**Crystals of space group Fm-3m: linear thermal expansion coefficient at 300 K, bulk modulus, Grüneisen parameter and band gap**

For 6 crystals of space group Fm-3m, the table gives the linear thermal expansion coefficient at 300 K, bulk modulus, Grüneisen parameter and band gap that PBEsol calculations in Quantum ESPRESSO yield.

| crystal | linear thermal expansion at 300 K (×10⁻⁶/K) | bulk modulus (GPa) | Grüneisen parameter at 300 K | band gap (eV) |
|---|---|---|---|---|
| VMo3 | 5 | 264 | 1.5 | 0.00 |
| Ta3Au | 7 | 216 | 2.0 | 0.00 |
| Nb3W | 6 | 215 | 1.7 | 0.00 |
| Ba2RuH6 | 15 | 45 | 1.4 | 1.77 |
| Sr2RuH6 | 16 | 52 | 1.4 | 2.13 |
| Ca2RuH6 | 16 | 62 | 1.4 | 2.37 |

As a rule, the linear thermal expansion coefficient at 300 K is larger where the band gap is larger. On average, the band gap is 2.09 eV for the 3 crystals that contain hydrogen and 0.00 eV for the rest. When one element moves down its group and the rest stays the same, the band gap decreases each time: Ca2RuH6 2.37 eV, Sr2RuH6 2.13 eV, Ba2RuH6 1.77 eV.